**Minimum direct gaps in crystals with the wurtzite structure from calculations**

This table lists the minimum direct gaps of 7 crystals with the wurtzite structure. The values were calculated with revTPSS in VASP. These calculations start from structures that had already been relaxed with r2SCAN. The mean atomic mass follows from the formula alone. No calculation was needed for it.

| crystal | minimum direct gap (eV) | mean atomic mass (u) |
|---|---|---|
| CdSe | 0.8 | 95.7 |
| GaAs | 0.7 | 72.3 |
| MgSe | 3.0 | 51.6 |
| ZnS | 2.4 | 48.7 |
| GeC | 2.9 | 42.3 |
| AlP | 2.6 | 29.0 |
| AlN | 4.2 | 20.5 |

- Of all crystals in the table, AlN has the largest minimum direct gap, at 4.2 eV. GaAs has the smallest minimum direct gap, at 0.7 eV.
- Crystals with a larger minimum direct gap tend to have a lower mean atomic mass. This is a general trend and not a strict rule.
- Comparing MgSe and AlP shows an exception. The minimum direct gap is larger for MgSe (3.0 eV) than for AlP (2.6 eV). The mean atomic mass, however, is higher for MgSe (51.6 u) than for AlP (29.0 u).